Outward shift of the neighbours, density of states near the Fermi level and maximum shift of a host atom computed for point defects in crystals that contain magnesium

This table holds outward shift of the neighbours, density of states near the Fermi level and maximum shift of a host atom for 9 point defects in crystals that contain magnesium, each obtained from PBEsol calculations run in the unnamed plane-wave code.

```
crystal      crystal structure                                                       defect  mean outward shift of neighbours (Å)  DOS within 0.4 eV of the Fermi level (states/eV per atom)  max. shift of a host atom (Å)
YMgAg                    P-62m                          Mg-on-Ag antisite, cell of 27 atoms                                   0.1                                                       0.87                           0.16
LaMgGa                   P-62m  La-on-Ga antisite (next to 6 La and 3 Mg), cell of 27 atoms                                   0.1                                                       0.69                           0.19
LiMg14Zr                  Amm2                   Mg vacancy (site 1 of 7), cell of 31 atoms                                   0.0                                                       0.50                           0.05
Mg2Ga3Ru                  R-3m                                 Mg vacancy, cell of 23 atoms                                   0.0                                                       0.42                           0.12
Mg3Sn                 P6_3/mmc                          Sn-on-Mg antisite, cell of 24 atoms                                   0.0                                                       0.40                           0.14
La2MgZn3Al4              P-4m2                          Mg-on-La antisite, cell of 30 atoms                                   0.0                                                       0.37                           0.07
Mg2Pd3Si                  R-3m                          Pd-on-Si antisite, cell of 24 atoms                                   0.1                                                       0.36                           0.19
Mg2BiO4                 spinel                                 Bi vacancy, cell of 27 atoms                                   0.3                                                       0.33                           0.27
LiMg6MnO8               P4/mmm          O vacancy (next to 4 Mg and 2 Mn), cell of 31 atoms                                   0.0                                                       0.04                           0.06
```

Of all entries, the Bi vacancy in Mg2BiO4 reaches the largest maximum shift of a host atom (0.27 Å), while the Mg vacancy in LiMg14Zr has the smallest (0.05 Å). As a rule, the entries with larger maximum shifts of a host atom also show larger outward shifts of the neighbours.